# Crystals of space group Pmm2: maximum zone-centre phonon frequency without LO shift and density

The table holds calculated maximum zone-centre phonon frequency without LO shift and density of 7 crystals of space group Pmm2. Method: PET-OMAD-S. Program: UPET. The mean atomic mass follows directly from the formula. It was not calculated. Limitation: the calculations do not establish that each crystal can be made. Some are purely hypothetical.

```
crystal    mean atomic mass (u)  max. phonon at Γ, no LO shift (cm⁻¹)  density (g/cm³)
AlGa3SbN3                 49.99                                 678.1             5.38
HfSi3Ge3C                 61.58                                 680.3             5.28
Zr3HfSi4                  70.56                                 362.3             6.68
GeSn2C                    80.52                                 622.2             6.16
MoSnPbC                  108.47                                 633.9             8.33
Zn3In2Pt3                126.38                                 217.8            12.99
Zn2Cd3Pt3                131.65                                 202.5            13.61
```

The maximum zone-centre phonon frequency without LO shift is highest for HfSi3Ge3C (680.3 cm⁻¹) and lowest for Zn2Cd3Pt3 (202.5 cm⁻¹). A higher density mostly goes with a lower maximum zone-centre phonon frequency without LO shift. MoSnPbC and Zr3HfSi4 break the trend. The density is higher for MoSnPbC (8.33 g/cm³) than for Zr3HfSi4 (6.68 g/cm³). The maximum zone-centre phonon frequency without LO shift is higher for MoSnPbC (633.9 cm⁻¹) than for Zr3HfSi4 (362.3 cm⁻¹). For the 3 crystals that contain carbon, the maximum zone-centre phonon frequency without LO shift averages 645.5 cm⁻¹. For the remaining crystals it averages 365.2 cm⁻¹.